Computed maximum atomic spin moment and gap between filled and empty levels for point defects in crystals that contain indium

Below are 7 point defects in crystals that contain indium with their maximum atomic spin moment and gap between filled and empty levels, each calculated with PBE using CP2K 2026.2. Before these calculations, a relaxation with r2SCAN fixed the crystal structures.

| crystal | crystal structure | defect | max. spin moment of an atom (μB) | gap between filled and empty levels (eV) |
|---|---|---|---|---|
| Sc2InN3 | C2/m | 8.33% C | 0.44 | 0.000 |
| ScIn5N6 | R3 | C-doped, cell of 24 atoms | 0.66 | 0.000 |
| InGaZnO4 | R3m | Hg-doped, cell of 28 atoms | 0.26 | 0.000 |
| AlIn5N6 | P3m1 | In vacancy (site 2 of 5), cell of 35 atoms | 0.88 | 0.017 |
| AlIn2N3 | P3m1 | Al vacancy, cell of 23 atoms | 0.89 | 0.195 |
| Sc2GaIn2N5 | Cm | N interstitial, cell of 31 atoms | 0.39 | 0.475 |
| Al2GaInN4 | P-42m | N interstitial, cell of 65 atoms | 0.49 | 0.990 |

The mean gap between filled and empty levels is 0.488 eV for the 3 crystals that contain gallium and 0.053 eV for all other entries. The gap between filled and empty levels and the maximum atomic spin moment show no clear relation in this table.